Calculated mean nearest-neighbour distance, minimum direct gap, surface energy and ionisation energy of films with (100) faces

Below are 14 films with (100) faces with their mean nearest-neighbour distance, minimum direct gap, surface energy and ionisation energy, all calculated with r2SCAN using VASP.

| crystal | crystal structure | film | mean nearest-neighbour distance (Å) | minimum direct gap (eV) | surface energy (J/m²) | ionisation energy (eV) |
|---|---|---|---|---|---|---|
| TaNO(100) | P2_1/c | 9.8 Å | 1.982 | 1.99 | 1.518 | 7.09 |
| YClO(100) | P4/nmm | 5.8 Å | 2.400 | 4.69 | 0.973 | 6.25 |
| Cd5Se2S3(100) | I-4m2 | 6.3 Å | 2.531 | 1.93 | 0.445 | 5.92 |
| GaInAs2(100) | Pmn2_1 | 4.1 Å | 2.447 | 2.07 | 0.456 | 5.64 |
| Cd3TeSeS(100) | Imm2 | 6.5 Å | 2.598 | 1.62 | 0.364 | 5.58 |
| AlInAs2(100) | Pmn2_1 | 8.3 Å | 2.484 | 1.64 | 0.675 | 5.45 |
| MgHg2Te3(100) | I-4m2 | 9.2 Å | 2.773 | 1.30 | 0.215 | 5.42 |
| Ga5As3P2(100) | Imm2 | 7.9 Å | 2.366 | 1.39 | 0.785 | 5.36 |
| Hg3Te2Se(100) | I-4m2 | 4.5 Å | 2.691 | 1.23 | 0.129 | 5.27 |
| Zn5TeS4(100) | I-4m2 | 5.9 Å | 2.318 | 1.85 | 0.486 | 5.24 |
| CdSb2(100) | Pna2_1 | 5.7 Å | 2.798 | 1.59 | 0.257 | 4.76 |
| Ga2InSb3(100) | I-4m2 | 6.6 Å | 2.697 | 0.44 | 0.537 | 4.72 |
| SiC(100) | C2/m | 10.0 Å | 1.724 | 1.47 | 1.336 | 4.35 |
| Sc3InN4(100) | I4/mmm | 9.0 Å | 2.210 | 1.65 | 1.208 | 4.10 |

TaNO(100) has the highest surface energy in the table, 1.518 J/m². Hg3Te2Se(100) has the lowest surface energy, 0.129 J/m². Where the mean nearest-neighbour distance is larger, the surface energy tends to be lower.

Ga2InSb3(100) breaks this tendency: its mean nearest-neighbour distance is larger than that of Cd5Se2S3(100) (2.697 Å against 2.531 Å), yet its surface energy is higher (0.537 J/m² against 0.445 J/m²). Those that contain tellurium, 4 in all, average 0.298 J/m² in surface energy. The remaining crystals average 0.819 J/m².